## Formation energy and lattice parameter a for a set of crystals of space group R-3 that contain oxygen

For 14 crystals of space group R-3 that contain oxygen, the formation energy and lattice parameter a were calculated with r2SCAN+D3(BJ), using the unnamed code. The values are given in the table below.

\begin{tabular}{lrr}
\hline
crystal & formation energy (eV/atom) & a (Å) \\
\hline
ScGa3O6 & -2.5263 & 5.0557 \\
MgSnO3 & -2.3707 & 5.2503 \\
LiNbO3 & -2.7843 & 5.1885 \\
LiTaO3 & -2.9127 & 5.1943 \\
NaNbO3 & -2.7571 & 5.3263 \\
CaSnO3 & -2.5512 & 5.4892 \\
La2MgGeO6 & -3.1795 & 5.5007 \\
La2MgSiO6 & -3.5072 & 5.3781 \\
ZnGeO3 & -1.7940 & 4.9543 \\
NaTaO3 & -2.8891 & 5.3209 \\
GaInO3 & -1.9706 & 5.2146 \\
HfZnO3 & -2.8452 & 5.3220 \\
La2MgHfO6 & -3.6657 & 5.7152 \\
La2MgTiO6 & -3.6141 & 5.5715 \\
\hline
\end{tabular}

The lowest formation energy is obtained for La2MgHfO6, with -3.6657 eV/atom, and the highest for ZnGeO3, with -1.7940 eV/atom. For most entries, a higher formation energy is accompanied by a smaller lattice parameter a.

This does not hold for CaSnO3 and LiTaO3. The formation energy of CaSnO3 is higher (-2.5512 eV/atom against -2.9127 eV/atom), but its lattice parameter a is larger (5.4892 Å against 5.1943 Å). A further exception is given by MgSnO3 and LiNbO3. The higher formation energy is found for MgSnO3 (-2.3707 eV/atom against -2.7843 eV/atom), yet its lattice parameter a (5.2503 Å) is larger than that of LiNbO3 (5.1885 Å). The mean formation energy is -3.4916 eV/atom among the 4 crystals that contain lanthanum and -2.5401 eV/atom among those that do not. Some of the crystals considered here exist only on paper, and calculations of this kind give no indication of whether all of them can be made.